# Electron affinity, minimum direct gap and mean nearest-neighbour distance of films with (110) faces

For 7 films with (110) faces, the electron affinity, minimum direct gap and mean nearest-neighbour distance given below were calculated with PBE using VASP.

| crystal | crystal structure | film | electron affinity (eV) | minimum direct gap (eV) | mean nearest-neighbour distance (Å) |
|---|---|---|---|---|---|
| BaO(110) | rock salt | 7.9 Å | 1.138 | 1.7 | 2.52 |
| KCl(110) | CsCl type | 16.3 Å | 1.325 | 4.2 | 3.29 |
| CsRb2I3(110) | – | 10 Å, Rb at the surface | 2.067 | 3.0 | 3.91 |
| Sc4AlN5(110) | I4/mmm | 6.7 Å | 3.037 | 0.5 | 2.13 |
| SiSe2(110) | I-42d | 6.3 Å | 4.297 | 1.8 | 2.21 |
| SiO2(110) | I-42d | 12.5 Å | 4.481 | 3.7 | 1.60 |
| TiO2(110) | – | 10 Å, O at the surface | 6.030 | 1.3 | 1.90 |

CsRb2I3(110) has the largest mean nearest-neighbour distance in the table, at 3.91 Å, and SiO2(110) the smallest, at 1.60 Å. The electron affinity broadly runs against the mean nearest-neighbour distance: crystals whose mean nearest-neighbour distance is larger mostly have a smaller electron affinity. Although the mean nearest-neighbour distance of CsRb2I3(110) is larger than that of BaO(110) (3.91 Å against 2.52 Å), its electron affinity is larger (2.067 eV against 1.138 eV).